# Results for crystals that contain oxygen: density, band gap and volume per atom

For 10 crystals that contain oxygen, density, band gap and volume per atom were calculated with LAK using VASP. The results are given below.

| crystal | structure | density (g/cm³) | band gap (eV) | volume per atom (Å³) |
|---|---|---|---|---|
| La3MgO | Pm-3m | 5.35 | 0.000 | 28.360 |
| Cu2O | Pn-3m | 5.82 | 0.808 | 13.616 |
| BaSrAgSbO6 | I-4 | 6.33 | 0.994 | 14.443 |
| In2O3 | R3m | 6.65 | 1.216 | 13.867 |
| V2O5 | C2/c | 4.14 | 1.600 | 10.416 |
| SnO2 | Pa-3 | 7.37 | 1.742 | 11.325 |
| MgSnO2 | P2_1/m | 4.31 | 2.461 | 16.840 |
| Ba3In2O5F2 | I4/mmm | 6.13 | 2.526 | 17.143 |
| Ba2TiSnO6 | Pmm2 | 6.41 | 2.788 | 13.915 |
| TiO2 | P6_3/mmc | 1.78 | 3.872 | 24.771 |

From these data, no systematic connection between band gap and volume per atom can be stated. Of all entries, TiO2 has the largest band gap, 3.872 eV, and La3MgO the smallest, 0.000 eV.